For 9 crystals of space group P-6m2 that contain mercury we calculated the formation energy and mean nearest-neighbour distance with r2SCAN, using VASP, and the results are collected in the table below. The mean atomic mass needs no calculation, as it follows from the formula alone.

| crystal | mean atomic mass (u) | formation energy (eV/atom) | mean nearest-neighbour distance (Å) |
|---|---|---|---|
| HgCdTe2 | 142 | -0.23 | 2.796 |
| In5Hg | 129 | 0.02 | 3.317 |
| HgPb5Se2S4 | 127 | -0.46 | 2.843 |
| Ga5Hg | 92 | 0.17 | 2.942 |
| Al5Hg | 56 | 0.15 | 2.847 |
| RbHgCO3F | 52 | -1.58 | 1.818 |
| KHgCO3F | 46 | -1.59 | 1.791 |
| Li5Hg | 39 | -0.09 | 2.981 |
| Mg5HgO6 | 35 | -2.41 | 2.058 |

As a rule, though not in every case, the crystals with a larger mean nearest-neighbour distance are also those with a higher formation energy. In5Hg and Ga5Hg go against this tendency: with a mean nearest-neighbour distance of 3.317 Å, In5Hg exceeds Ga5Hg (2.942 Å) in this respect, yet its formation energy, 0.02 eV/atom, is lower than that of Ga5Hg, 0.17 eV/atom. Going down the group in the series Al5Hg 0.15 eV/atom, Ga5Hg 0.17 eV/atom, In5Hg 0.02 eV/atom, the formation energy does not change in one direction throughout.